**Results: maximum atomic spin moments for crystals that contain manganese**

I ran PBE0 calculations in VASP 6.6.1 for 11 crystals that contain manganese and collected their maximum atomic spin moments in the table below. The geometries come from an earlier relaxation with PBE. The mean atomic mass in the table is not a calculated result. It follows from the formula.

```
crystal   structure  max. spin moment of an atom (μB)  mean atomic mass (u)
LiMnO2         Pmmn                              3.70                    23
V2Mn2O7        C2/m                              4.48                    29
Mn3TeO6         R-3                              4.58                    39
VMn2BiO7         Cm                              3.79                    44
MnZn4S5        P3m1                              4.48                    48
MnCdS2           Cm                              4.45                    58
MgMnSe2       P-4m2                              4.45                    59
MnCd4S5        P3m1                              4.52                    66
MnSe       wurtzite                              4.56                    67
MnCdTe2        Pmmm                              4.47                   106
BaMnSb2      I4/mmm                              4.29                   109
```

I get the largest maximum atomic spin moment for Mn3TeO6, at 4.58 μB, and the smallest maximum atomic spin moment for LiMnO2, at 3.70 μB. In this set, knowing the maximum atomic spin moment of a crystal tells me little about its mean atomic mass. The 4 crystals that contain oxygen have a mean maximum atomic spin moment of 4.14 μB, the others one of 4.46 μB. The maximum atomic spin moment is almost equal for V2Mn2O7 and MnCdTe2, 4.48 μB against 4.47 μB, yet the mean atomic mass differs clearly, 29 u against 106 u.